**Crystals that contain cadmium: mean nearest-neighbour distance, effective electron mass and effective hole mass from calculation**

SIESTA calculations at the BLYP+D3 level supplied the mean nearest-neighbour distance, effective electron mass and effective hole mass of the 7 crystals that contain cadmium collected here.

| crystal | structure | mean nearest-neighbour distance (Å) | electron mass (mₑ) | hole mass (mₑ) |
|---|---|---|---|---|
| CdF2 | fluorite | 2.384 | 0.38 | 2.801 |
| CaZn2CdO4 | Amm2 | 2.057 | 0.22 | 0.715 |
| Zn6Cd2TeSeS6 | Pm | 2.410 | 0.13 | 0.326 |
| CdS | P6_3mc | 2.541 | 0.12 | 0.318 |
| Cd6SeS5 | Cm | 2.563 | 0.12 | 0.335 |
| Cd12TeSeS10 | P1 | 2.568 | 0.11 | 0.350 |
| ZnCd2Te3 | Cm | 2.760 | 0.05 | 0.147 |

ZnCd2Te3 has the smallest effective hole mass in the set, 0.147 mₑ, while that of CdF2 is the largest, at 2.801 mₑ. As a rule, though not without exceptions, the effective electron mass is larger where the effective hole mass is larger. One pair that goes against it is Cd12TeSeS10 and Zn6Cd2TeSeS6. Although Cd12TeSeS10 has the larger effective hole mass, 0.350 mₑ compared with 0.326 mₑ, its effective electron mass of 0.11 mₑ is smaller than the 0.13 mₑ of Zn6Cd2TeSeS6. Those that contain sulfur, 4 in all, reach a mean effective hole mass of 0.332 mₑ, while the remaining crystals average 1.221 mₑ.